This table collects calculated Debye temperature and density for 8 crystals that contain yttrium. The calculations were carried out in the unnamed plane-wave code with PBE. The mean atomic mass is fixed by the formula, so it is not one of the calculated results.

| crystal | elastic Debye temperature (K) | mean atomic mass (u) | density (g/cm³) |
|---|---|---|---|
| YCd4SbO4 (P4/mmm) | 252.47 | 72.43 | 6.52 |
| YPtSb (half-Heusler) | 258.33 | 135.25 | 9.29 |
| YCd4AsO4 (P4/mmm) | 287.92 | 67.75 | 6.47 |
| YCd4PO4 (P4/mmm) | 309.41 | 63.35 | 6.21 |
| Y2O3 (P2_1/m) | 375.90 | 45.16 | 5.38 |
| YGaIn2O6 (P-6m2) | 387.00 | 48.43 | 5.93 |
| YVO3 (cubic perovskite) | 446.91 | 37.57 | 5.58 |
| YAl3 (Cu3Au type) | 495.22 | 42.46 | 3.64 |

On the whole, crystals with a higher mean atomic mass have a lower Debye temperature, although the pattern is not perfect. YPtSb goes against this. Its mean atomic mass is higher than that of YCd4SbO4 (135.25 u against 72.43 u), yet its Debye temperature is higher (258.33 K against 252.47 K). The series YCd4PO4 309.41 K, YCd4AsO4 287.92 K, YCd4SbO4 252.47 K replaces one element by the next one down the same group, and the Debye temperature decreases every time. Looking at the Debye temperature, the two ends of the range are YAl3 at 495.22 K and YCd4SbO4 at 252.47 K. If the table is split into the 3 crystals that contain cadmium and the remainder, the mean Debye temperature is 283.27 K for the first group and 392.67 K for the second. The calculations say nothing about whether all these crystals can be made, and a number of them exist only on paper.